**Maximum shift of a host atom, outward shift of the neighbours and defect formation energy of point defects in crystals that contain sulfur**

The table lists the maximum shift of a host atom, outward shift of the neighbours and defect formation energy of 10 point defects in crystals that contain sulfur, calculated with rev-vdW-DF2 in VASP.

| crystal | crystal structure | defect | max. shift of a host atom (Å) | mean outward shift of neighbours (Å) | defect formation energy (eV) |
|---|---|---|---|---|---|
| Mo4Te2SeS5 | P3m1 | Mo-on-Te antisite (site 1 of 2), cell of 36 atoms | 0.36 | -0.16 | 3.0 |
| W2Se3S | P3m1 | W-on-Se antisite (site 1 of 3), cell of 24 atoms | 0.10 | -0.10 | 5.8 |
| NbWTeS3 | P3m1 | Te vacancy, +0.8% biaxial strain in the (0001) plane, cell of 23 atoms | 0.11 | -0.08 | 2.1 |
| CdPbSeS | R3m | S-on-Se antisite, cell of 28 atoms | 0.07 | -0.07 | -0.2 |
| W2Mo2SeS7 | P3m1 | W vacancy (next to 3 S and 3 Se), cell of 35 atoms | 0.14 | -0.03 | 5.1 |
| Sn2SeS3 | Cm | S-on-Se antisite (site 2 of 2), cell of 24 atoms | 0.03 | -0.02 | -0.3 |
| WMoTe3S | P3m1 | Te vacancy (site 3 of 3), cell of 23 atoms | 0.05 | -0.02 | 2.6 |
| SiS2 | Ibam | S-on-Si antisite, cell of 36 atoms | 0.66 | 0.01 | 1.6 |
| Mo4SeS7 | P3m1 | Mo vacancy (site 4 of 4), cell of 35 atoms | 0.08 | 0.05 | 6.7 |
| MoSnS4 | P-6m2 | S vacancy (next to 3 Mo), +2.4% biaxial strain in the (0001) plane, cell of 23 atoms | 0.31 | 0.12 | 3.5 |

The largest maximum shift of a host atom belongs to the S-on-Si antisite in SiS2 and the smallest maximum shift of a host atom to the S-on-Se antisite in Sn2SeS3. Sorting by defect formation energy does not bring the maximum shift of a host atom into any clear order.

The defects are neutral, and their energies are for atoms exchanged with the pure elements.